None of the numbers below were measured. The density and volume per atom of these 16 crystals of two elements were calculated with CHGNet 0.3.0+D3(BJ) in the chgnet package.

```
crystal  structure  density (g/cm³)  volume per atom (Å³)
TiO2      P4_2/nmc            4.414                  10.0
SiC         P6_3mc            3.244                  10.3
Si3N4       P6_3/m            3.191                  10.4
Sb2O5         Cmcm            5.523                  13.9
AsF5          I4/m            3.369                  14.0
Ta2O5         Pmmn            7.484                  14.0
SiO2          C2/c            2.346                  14.2
OsP2          Pnnm            9.678                  14.4
Nb2O5         Cmcm            4.333                  14.6
SiO2            C2            1.948                  17.1
SiO2         Fd-3m            1.936                  17.2
HfS3        P2_1/m            5.854                  19.5
BeCl2         Ibam            2.092                  21.1
TiO2         Fd-3m            1.799                  24.6
ZnTe        P6_222            6.286                  25.5
BaCl2     fluorite            3.554                  32.4
```

Whatever the density, the volume per atom seems to go its own way in this table. It helps to keep one relation in mind: density is mean atomic mass divided by volume per atom. Mass in u over volume in Å³, times 1.6605, gives g/cm³. No crystal in the table exceeds the volume per atom of BaCl2, at 32.4 Å³, and none falls below that of TiO2 (P4_2/nmc), at 10.0 Å³.